Point defects in crystals that contain sulfur: calculated maximum shift of a host atom and density of states near the Fermi level

Calculations with r2SCAN+D3(BJ) in VASP supplied the maximum shift of a host atom and density of states near the Fermi level shown here for 13 point defects in crystals that contain sulfur.

```
crystal    crystal structure                                                      defect  max. shift of a host atom (Å)  DOS within 0.4 eV of the Fermi level (states/eV per atom)
TaWSeS3                 P3m1                                 W vacancy, cell of 23 atoms                          0.145                                                       0.57
TaWTeS3                 P3m1                                 W vacancy, cell of 23 atoms                          0.302                                                       0.49
NbMoSe2S2              P-6m2                         Mo-on-Nb antisite, cell of 24 atoms                          0.049                                                       0.42
ZrTaS4                  P2/m                         Ta-on-Zr antisite, cell of 24 atoms                          0.122                                                       0.38
ZrHfNbS6                P3m1                         Nb-on-Hf antisite, cell of 36 atoms                          0.036                                                       0.35
NbW3SeS7                P3m1                   W vacancy (site 1 of 3), cell of 35 atoms                          0.127                                                       0.35
TaMoSe2S2              P-6m2                           Ta interstitial, cell of 25 atoms                          0.159                                                       0.28
NbWS4                  P-6m2                                Nb vacancy, cell of 23 atoms                          0.068                                                       0.27
TiS2               CdI2 type                                Ti vacancy, cell of 26 atoms                          0.700                                                       0.25
Pt3TeSe4S                 Cm  Te-on-Pt antisite (next to 2 S and 4 Se), cell of 27 atoms                          0.329                                                       0.25
NbW3Se6S2               P3m1                  Se vacancy (site 5 of 6), cell of 35 atoms                          0.052                                                       0.24
HfTiSe2S2                 Pm  Se-on-S antisite (next to 2 Hf and 1 Ti), cell of 24 atoms                          0.036                                                       0.12
PtSeS                   P3m1            S-on-Se antisite (site 2 of 4), cell of 36 atoms                          0.059                                                       0.12
```

Of the entries, 5 contain niobium. Their mean maximum shift of a host atom is 0.066 Å, against 0.231 Å for the remainder. Comparing maximum shift of a host atom with density of states near the Fermi level across the entries reveals no clear pattern.